Calculated distance to the site's neighbours and maximum atomic spin moment of point defects in crystals that contain nitrogen

The table lists the distance to the site's neighbours and maximum atomic spin moment of 8 point defects in crystals that contain nitrogen, calculated with PBE in VASP 6.6.1.

| crystal | crystal structure | defect | mean distance to neighbours (Å) | max. spin moment of an atom (μB) |
|---|---|---|---|---|
| Si3N4 | I-43d | 8.33% Ga | 1.919 | 0.07 |
| Si3Ge3N8 | C2 | Al-doped, cell of 28 atoms | 1.889 | 0.07 |
| Ta3NbN4O4 | Cm | 8.33% C | 2.001 | 0.25 |
| BaSi6N8 | Imm2 | 6.25% C | 1.822 | 0.28 |
| Al5GaN6 | Cm | 8.33% C | 1.964 | 0.28 |
| Si2GeN4 | Pm | 6.25% C | 1.833 | 0.36 |
| ZrSi5N8 | I-4 | V-doped, cell of 28 atoms | 1.901 | 0.87 |
| Ti2CrN3 | P-3m1 | 12.5% W | 2.148 | 2.47 |

Sorting by maximum atomic spin moment leaves the distance to the site's neighbours without any clear pattern.